Calculated effective hole mass, effective electron mass and band gap of crystals of space group R3m that contain sulfur

The effective hole mass, effective electron mass and band gap of 9 crystals of space group R3m that contain sulfur were obtained from r2SCAN+rVV10 calculations performed with VASP 6.6.1 and are collected in the table. Structural relaxation had been performed with PBE+D3(BJ) before the calculations reported here. The column for the mean atomic mass is given by the formula and does not depend on the calculations.

| crystal | hole mass (mₑ) | electron mass (mₑ) | band gap (eV) | mean atomic mass (u) |
|---|---|---|---|---|
| GaInS2 | 0.35 | 0.18 | 1.3 | 62.2 |
| WS2 | 0.59 | 0.52 | 1.0 | 82.7 |
| WMoS4 | 0.63 | 0.60 | 0.9 | 68.0 |
| MoS2 | 0.64 | 0.60 | 0.9 | 53.4 |
| InBi2SbS6 | 0.57 | 0.24 | 0.8 | 84.7 |
| Bi2Sb2Te2Se3S | 0.15 | 0.15 | 0.7 | 118.6 |
| Sb2TeSeS | 0.17 | 0.13 | 0.5 | 96.4 |
| BiSb3S6 | 0.30 | 0.21 | 0.4 | 76.7 |
| As4Te3S3 | 0.18 | 0.22 | 0.4 | 77.9 |

Crystals with a larger effective electron mass tend to have a larger effective hole mass as well. A departure from this tendency is seen for As4Te3S3 and GaInS2. Although the effective electron mass of As4Te3S3 (0.22 mₑ) is larger than that of GaInS2 (0.18 mₑ), its effective hole mass is smaller, at 0.18 mₑ against 0.35 mₑ. The mean effective hole mass is 0.17 mₑ for the 3 crystals that contain tellurium and 0.51 mₑ for those that do not.